### Computed mean nearest-neighbour distance and density of crystals that contain calcium

Listed: 10 crystals that contain calcium, with their mean nearest-neighbour distance and density from PET-OMat-S calculations in UPET. No calculation is needed for the mean atomic mass, which follows from the formula.

```
crystal            mean nearest-neighbour distance (Å)  mean atomic mass (u)  density (g/cm³)
CaFeAsF (P4/nmm)                                 2.330                  47.5              4.9
CaGeO3 (R-3c)                                    1.852                  32.1              3.6
Ba2CaSi6 (P-3m1)                                 2.696                  53.7              3.7
Ca2SbI (P3m1)                                    3.122                  82.2              3.4
Ca4SbPI2 (C2/m)                                  3.020                  70.9              3.6
CaYbMg4 (P-6m2)                                  3.177                  51.7              3.2
CaV4Cu3O12 (Im-3)                                1.994                  31.3              5.2
Ca3La3Sn2 (Pmmm)                                 3.553                  96.8              5.0
CaZn2BiAs (P3m1)                                 2.727                  90.9              6.1
CaCu5 (P6/mmm)                                   2.573                  59.6              6.5
```

The mean nearest-neighbour distance is largest for Ca3La3Sn2 (3.553 Å) and smallest for CaGeO3 (1.852 Å). In most cases, the crystal with the higher mean atomic mass also has the larger mean nearest-neighbour distance. CaZn2BiAs and CaYbMg4 go against this. CaZn2BiAs has the higher mean atomic mass (90.9 u against 51.7 u), yet its mean nearest-neighbour distance is smaller: 2.727 Å against 3.177 Å.